Bulk modulus and volume per atom for a set of crystals that contain cadmium

The table lists the bulk modulus and volume per atom of 9 crystals that contain cadmium, calculated with SevenNet-0 in SevenNet.

```
crystal                    bulk modulus (GPa)  volume per atom (Å³)
TaCdO3 (cubic perovskite)               173.4                 12.98
Cd2SeSO8 (Amm2)                          49.6                 14.56
Ba3CdSb2O9 (P-3m1)                      112.3                 15.03
Al4Cd (R-3m)                             61.8                 17.94
CsCdF3 (cubic perovskite)                53.7                 19.06
CdPbSeS (R3m)                            57.4                 25.20
Mg3Cd3Se2S4 (P3m1)                       48.5                 25.98
Cd3HgSeS3 (P3m1)                         48.4                 27.33
Cd2SeS (P-4m2)                           47.4                 28.07
```

Of these, TaCdO3 has the highest bulk modulus (173.4 GPa) and Cd2SeS the lowest bulk modulus (47.4 GPa). As a tendency, the bulk modulus is lower where the volume per atom is larger. Al4Cd breaks this tendency: its volume per atom is larger than that of Cd2SeSO8 (17.94 Å³ against 14.56 Å³), yet its bulk modulus is higher (61.8 GPa against 49.6 GPa). Averaged over the 3 crystals that contain oxygen, the bulk modulus is 111.8 GPa, against 52.9 GPa for the others.